**The lattice parameter a and density of crystals of space group Pm-3m that contain aluminium**

The table lists the calculated lattice parameter a and density of 17 crystals of space group Pm-3m that contain aluminium, obtained at the r2SCAN level with the unnamed code.

```
crystal,a (Å),density (g/cm³)
LaAl6,6.033,2.275
Sc3AlO,4.371,3.536
Ti3AlGe,4.651,4.013
ScAl3N4,4.189,4.109
Al8CoNi3,5.633,4.188
Sc3AlN4,4.412,4.213
Al8Co3Ni,5.621,4.219
Al3InSe4,5.571,4.913
GaAl3As4,5.282,5.075
Al3InN4,4.249,5.450
AlIn3Se4,5.782,5.905
Pr3AlC,5.061,5.913
Ga3AlAs4,5.311,5.939
Al8Fe4Co3Ni,5.670,6.146
Al8NiAg7,6.301,6.834
Al4Ni11Cu,5.614,7.666
Ta3AlC,4.269,12.420
```

In this table, the density and the lattice parameter a showed no clear relation to each other. The density hardly separated Al8CoNi3 from Sc3AlN4 (4.188 g/cm³ against 4.213 g/cm³). The lattice parameter a did, at 5.633 Å against 4.412 Å. At one end of the range was Al8NiAg7, with a lattice parameter a of 6.301 Å. At the other was ScAl3N4, with 4.189 Å. Among the 3 crystals that contain nitrogen, the lattice parameter a averaged 4.283 Å, against 5.369 Å among the rest.